### Elastic constant C33, band gap and elastic constant C13 for a set of crystals of space group I-4m2 that contain nitrogen

Calculations with r2SCAN, performed in VASP, provide the elastic constant C33, band gap and elastic constant C13 of the 7 crystals of space group I-4m2 that contain nitrogen gathered in the following table.

```
crystal     C33 (GPa)  band gap (eV)  C13 (GPa)
In3As2N         93.10            0.0       60.1
Al3As2N        127.45            0.7       74.5
Ga3As2N        132.87            0.0       66.8
Al3P2N         146.77            1.3       87.4
Al4GaAs3N2     148.35            1.4       78.9
ScAl2N3        260.77            2.9      152.4
GaB2PN2        431.08            1.2      132.3
```

A higher elastic constant C13 generally goes along with a larger band gap in this set. An example of an exception is provided by GaB2PN2 and Al4GaAs3N2. The elastic constant C13 is higher for GaB2PN2 (132.3 GPa) than for Al4GaAs3N2 (78.9 GPa), but the band gap is smaller for GaB2PN2, at 1.2 eV against 1.4 eV. If we separate the 4 crystals that contain arsenic from the rest, their mean band gap is 0.5 eV, against 1.8 eV for the others.